Below are the mean nearest-neighbour distance, density, minimum optical phonon frequency and maximum zone-centre phonon frequency without LO shift for 15 crystals that contain sodium, calculated with SevenNet-0 as implemented in SevenNet 0.13.0.

| crystal | structure | mean nearest-neighbour distance (Å) | density (g/cm³) | min. optical phonon at Γ (cm⁻¹) | max. phonon at Γ, no LO shift (cm⁻¹) |
|---|---|---|---|---|---|
| Na2Li2SeO | R3m | 2.3160 | 2.49 | −148.44 | 446.81 |
| Na3CeF6 | Fm-3m | 2.4186 | 2.98 | −132.48 | 487.04 |
| NaLaTi2O6 | I-42m | 2.0779 | 4.98 | −104.09 | 779.17 |
| NaZnHI2 | Pmmm | 2.5937 | 4.61 | −64.49 | 1314.81 |
| Na2PBrO8 | P3 | 1.6983 | 1.49 | −58.17 | 985.24 |
| Na2CoNiO4 | P-3m1 | 2.1186 | 4.48 | −54.75 | 415.71 |
| NaSn2 | Fd-3m | 3.0890 | 4.68 | −53.82 | 174.67 |
| Na6AsPO8 | P23 | 1.9066 | 2.76 | −43.06 | 960.50 |
| K5NaTe3 | P-62m | 3.3083 | 2.54 | 28.33 | 189.89 |
| NaY3TeSeS3 | P-6 | 2.6549 | 2.77 | 38.46 | 305.69 |
| NaYBi | I4/mmm | 3.2298 | 5.28 | 42.22 | 139.99 |
| RbNaH2O2 | Pm | 1.5091 | 2.30 | 71.16 | 3774.51 |
| Na2CaSiO4 | I-42m | 1.9093 | 2.84 | 93.52 | 851.57 |
| NaLiSc2O4 | C2/m | 2.1778 | 3.36 | 104.85 | 535.00 |
| Na2VFeO4 | C2/m | 2.1513 | 4.08 | 126.24 | 513.83 |

The mean nearest-neighbour distance does not follow the minimum optical phonon frequency in any clear way in this set.

In the phonon table, any negative frequency should be read as an imaginary one. An imaginary frequency means the structure is not stable in this form.